# Minimum direct gap and effective hole mass for a set of crystals that contain indium

Below are the minimum direct gap and effective hole mass of 6 crystals that contain indium. The values are results of mBEEF calculations carried out with VASP 6.6.1. Structural relaxation had been carried out beforehand with r2SCAN. The mean atomic mass is not a result of the calculations. It follows directly from the chemical formula.

| crystal | minimum direct gap (eV) | mean atomic mass (u) | hole mass (mₑ) |
|---|---|---|---|
| YSc2InN4 (Cm) | 1.90 | 43.7 | 0.69 |
| InS (Pnnm) | 2.14 | 73.4 | 0.60 |
| Sc2AlInN4 (Cm) | 2.03 | 36.0 | 0.57 |
| Hf2InPt2Sb (I-42d) | 1.03 | 164.0 | 0.44 |
| Al2In3P5 (I-4m2) | 1.85 | 55.3 | 0.29 |
| In4CdP4Se (R3m) | 0.99 | 77.5 | 0.21 |

YSc2InN4 has the largest effective hole mass (0.69 mₑ) and In4CdP4Se the smallest (0.21 mₑ). Crystals with a larger effective hole mass mostly also have a larger minimum direct gap. YSc2InN4 has a larger effective hole mass than InS (0.69 mₑ against 0.60 mₑ), but its minimum direct gap is smaller (1.90 eV against 2.14 eV).